We calculated the minimum direct gaps of 10 crystals that contain boron with revTPSS, using VASP 6.6.1. The results are collected in the table. Structure relaxation had been done in advance, with rev-vdW-DF2. The mean atomic mass needed no calculation beyond the formula.

```
crystal   structure  minimum direct gap (eV)  mean atomic mass (u)
BN            P-6m2                      4.6                 12.41
AlB5N6         Amm2                      3.0                 13.76
AlB2N3         Cmcm                      2.7                 15.10
AlBN2          Pmma                      2.6                 16.45
AlB3N4         Pmm2                      2.6                 14.43
AlBN2         P-6m2                      2.0                 16.45
AlB3As4        Pmm2                      1.1                 44.89
AlB3P4         Pmm2                      1.0                 22.91
AlB2P3         Cmcm                      0.9                 23.59
GaB3P2N2       P3m1                      0.2                 24.01
```

The minimum direct gap ranged from 0.2 eV for GaB3P2N2 to 4.6 eV for BN. The minimum direct gap and the mean atomic mass mostly moved in opposite directions: where the minimum direct gap was larger, the mean atomic mass was usually lower. The trend did not hold for AlB3As4 and AlB2P3: AlB3As4 had the larger minimum direct gap (1.1 eV, against 0.9 eV for AlB2P3), but its mean atomic mass, 44.89 u, was higher than that of AlB2P3, 23.59 u. Replacing one element by heavier members of its group gave the series AlB3N4 2.6 eV, AlB3P4 1.0 eV, AlB3As4 1.1 eV. The minimum direct gap did not move consistently in either direction.